Calculated minimum optical phonon frequency and birefringence of crystals of two elements

Calculated values of minimum optical phonon frequency and birefringence are reported here for 14 crystals of two elements. All calculations used PBE+D3(BJ) as implemented in VASP.

| crystal | structure | min. optical phonon at Γ (cm⁻¹) | birefringence, extraordinary less ordinary index |
|---|---|---|---|
| ZnCl2 | I-42d | 76.7 | 0.04 |
| AsF5 | I4/m | -110.8 | 0.09 |
| CdCl2 | P6_3mc | 26.1 | -0.16 |
| CdCl2 | P-4m2 | 48.2 | -0.06 |
| MgSe | wurtzite | 52.8 | 0.03 |
| BiI3 | R-3 | 34.2 | -0.26 |
| BaCl2 | P-62m | 39.0 | -0.02 |
| SnF4 | I4/mmm | 133.3 | 0.00 |
| BaCl2 | CdI2 type | 118.1 | -0.12 |
| TaF5 | I4/m | -82.5 | -0.01 |
| AlN | wurtzite | 237.1 | 0.05 |
| AsI3 | R-3 | 43.0 | -0.46 |
| CdCl2 | R-3m | 126.6 | -0.16 |
| CdI2 | P6_3mc | 15.9 | -0.16 |

In this table, minimum optical phonon frequency and birefringence appear unrelated. Separating the 3 crystals that contain fluorine from the others gives mean minimum optical phonon frequencies of -20.0 cm⁻¹ and 74.3 cm⁻¹, respectively. Of all entries, AlN shows the highest minimum optical phonon frequency (237.1 cm⁻¹) and AsF5 the lowest (-110.8 cm⁻¹).

Phonon frequencies below zero in this table are imaginary frequencies. They show that the structure is unstable in this form.